Listed in the table are the effective hole mass and effective electron mass of 14 crystals that contain nitrogen, computed with GLLB-SC using the GPAW 26.7.0 code. Keep in mind that a different method, PBE, was used to relax the crystal structures before these calculations were done. The column with the mean atomic mass follows from the formula alone, not from the calculations.

| crystal | structure | hole mass (mₑ) | electron mass (mₑ) | mean atomic mass (u) |
|---|---|---|---|---|
| SiC5N8 | I-4 | 1.99 | 0.79 | 14.3 |
| Si5GeN8 | Pm | 1.17 | 0.43 | 23.2 |
| Al5GaN6 | P3m1 | 0.81 | 0.32 | 24.1 |
| Al4InBN6 | P3m1 | 0.85 | 0.50 | 26.5 |
| GaAlN2 | Pmn2_1 | 0.62 | 0.26 | 31.2 |
| GaAlN2 | R3m | 0.48 | 0.24 | 31.2 |
| Al2InN3 | Cm | 0.75 | 0.24 | 35.1 |
| YScAlInN4 | Cm | 0.83 | 0.27 | 41.5 |
| GaN | P6_3/mmc | 0.48 | 0.17 | 41.9 |
| AlGa3In2N6 | Cm | 0.46 | 0.16 | 45.8 |
| SrZn2N2 | P-3m1 | 0.36 | 0.14 | 49.3 |
| AlIn2N3 | I-4m2 | 0.24 | 0.12 | 49.8 |
| YScIn2N4 | Fmmm | 0.60 | 0.22 | 52.4 |
| HfGePb2N4 | Cm | 0.99 | 0.64 | 90.2 |

SiC5N8 stands out with the largest effective hole mass in the table (1.99 mₑ), while the smallest effective hole mass belongs to AlIn2N3 (0.24 mₑ). As a rule, though not without exceptions, the crystals whose effective electron mass is larger also have a larger effective hole mass. GaAlN2 (R3m) and YScIn2N4 are an example that does not fit. Although the effective electron mass of GaAlN2 (R3m) is larger (0.24 mₑ, versus 0.22 mₑ for YScIn2N4), its effective hole mass is smaller (0.48 mₑ, versus 0.60 mₑ).

It should be kept in mind that these calculations cannot show whether each crystal can be made. Some exist only on paper.